The table holds 8 crystals of space group R-3 with their degree of spin polarisation near the Fermi level, formation energy and lattice parameter c, all calculated with PBEsol using the unnamed code.

| crystal | degree of spin polarisation (%) | formation energy (eV/atom) | c (Å) |
|---|---|---|---|
| La2MnCoO6 | 84.6 | -2.54 | 13.090 |
| MgMoF6 | 100.0 | -2.83 | 13.618 |
| Ba2SrRuO6 | 90.0 | -2.21 | 14.329 |
| NiMoO3 | 32.2 | -1.43 | 14.719 |
| Ba2SrRuSe6 | 13.0 | -1.06 | 15.727 |
| Ba2SrRuS6 | 11.5 | -1.17 | 15.767 |
| VPbB2O6 | 100.0 | -2.18 | 15.964 |
| Cr2Te3 | 70.7 | -0.13 | 17.920 |

Down the group (Ba2SrRuO6 90.0 %, Ba2SrRuS6 11.5 %, Ba2SrRuSe6 13.0 %) the degree of spin polarisation near the Fermi level does not change monotonically. As a rough rule, a higher formation energy comes with a lower degree of spin polarisation near the Fermi level in these crystals. One exception is VPbB2O6: its formation energy is higher than that of La2MnCoO6 (-2.18 eV/atom against -2.54 eV/atom), yet its degree of spin polarisation near the Fermi level is higher (100.0 % against 84.6 %). I split the table: the 3 crystals that contain strontium average 38.2 % in degree of spin polarisation near the Fermi level, the remaining ones 77.5 %.